For 9 crystals of space group R3m, the effective electron mass and band gap given in the table were obtained from r2SCAN calculations performed with VASP. The geometries were taken from earlier relaxations performed with PBE.

| crystal | electron mass (mₑ) | band gap (eV) |
|---|---|---|
| ZrAlIn2BO6 | 0.933 | 2.74 |
| NaLaSeO | 0.513 | 2.58 |
| AlAgO2 | 0.350 | 1.45 |
| NaSbSeS | 0.219 | 1.10 |
| Al2Ga2BP5 | 0.215 | 1.00 |
| MgZn4S5 | 0.205 | 2.70 |
| SnPbTeS | 0.144 | 0.43 |
| Ga4InN5 | 0.117 | 0.86 |
| AlIn4As2P3 | 0.063 | 0.70 |

The effective electron mass is largest for ZrAlIn2BO6 (0.933 mₑ) and smallest for AlIn4As2P3 (0.063 mₑ). A larger band gap is mostly found in crystals whose effective electron mass is also larger.

For AlAgO2 and MgZn4S5 the tendency does not hold. With 0.350 mₑ, the effective electron mass of AlAgO2 is larger than the 0.205 mₑ of MgZn4S5, yet its band gap, 1.45 eV, is smaller than 2.70 eV. Averaged over the 3 crystals that contain oxygen, the effective electron mass is 0.599 mₑ, compared with 0.161 mₑ for the others.